The workflow computed lattice parameter a and density for 6 crystals of space group I4/mmm that contain tin. It used PBEsol as the method and ABINIT as the program. The results are collected in the following table.

| crystal | a (Å) | density (g/cm³) |
|---|---|---|
| AgSn2 | 3.2231 | 8.338 |
| Ba2SnO4 | 4.1611 | 6.642 |
| Sn | 3.4970 | 7.444 |
| Sn4PbSe5 | 4.2251 | 6.702 |
| CuSn2 | 3.1564 | 7.978 |
| AuSn2 | 3.2641 | 10.475 |

The lattice parameter a is largest for Sn4PbSe5 (4.2251 Å) and smallest for CuSn2 (3.1564 Å). The density and the lattice parameter a mostly move in opposite directions. Where the density is higher, the lattice parameter a is usually smaller.

Compare AuSn2 with CuSn2. The density is 10.475 g/cm³ for AuSn2 and 7.978 g/cm³ for CuSn2, so it is higher for AuSn2. The lattice parameter a is 3.2641 Å for AuSn2 and 3.1564 Å for CuSn2, which is larger for AuSn2. The series CuSn2 3.1564 Å, AgSn2 3.2231 Å, AuSn2 3.2641 Å replaces one element by the next one down its group. Each step raises the lattice parameter a.